## Maximum instantaneous d-shell moment and maximum lasting d-shell moment across crystals that contain manganese

What follows are the calculated maximum instantaneous d-shell moment and maximum lasting d-shell moment of 10 crystals that contain manganese. The method was PBEsol+DMFT, and the program was w2dynamics 1.1.5 on the bands of Quantum ESPRESSO 7.5. The geometries used here were relaxed in advance with r2SCAN. DMFT describes the paramagnet at 600 K.

| crystal | structure | max. instantaneous moment of a d shell (μB) | max. lasting moment of a d shell (μB) |
|---|---|---|---|
| MnCu3Se2S2 | Cmm2 | 2.75 | 2.248 |
| Mn3Si | Cu3Au type | 2.89 | 2.367 |
| Mn8Co4Si3Ge | P-43m | 3.17 | 2.869 |
| Mn4Co2SiGe | P-4m2 | 3.26 | 2.984 |
| MnCrCo2Ge2 | P-3m1 | 3.42 | 3.197 |
| MnNi3 | Cu3Au type | 3.63 | 3.448 |
| MnCu3 | Cu3Au type | 3.75 | 3.644 |
| Mn2Co4PbSb | P4/mmm | 3.77 | 3.645 |
| KMnCuCl6 | P312 | 4.23 | 4.134 |
| Mn3BeSe4 | P-43m | 4.83 | 4.811 |

Every crystal holds the same place in the maximum instantaneous d-shell moment ranking as in the maximum lasting d-shell moment ranking. The maximum lasting d-shell moment is largest for Mn3BeSe4 (4.811 μB) and smallest for MnCu3Se2S2 (2.248 μB). Among the crystals, 3 contain silicon. Their mean maximum lasting d-shell moment is 2.740 μB, compared with 3.590 μB for the others.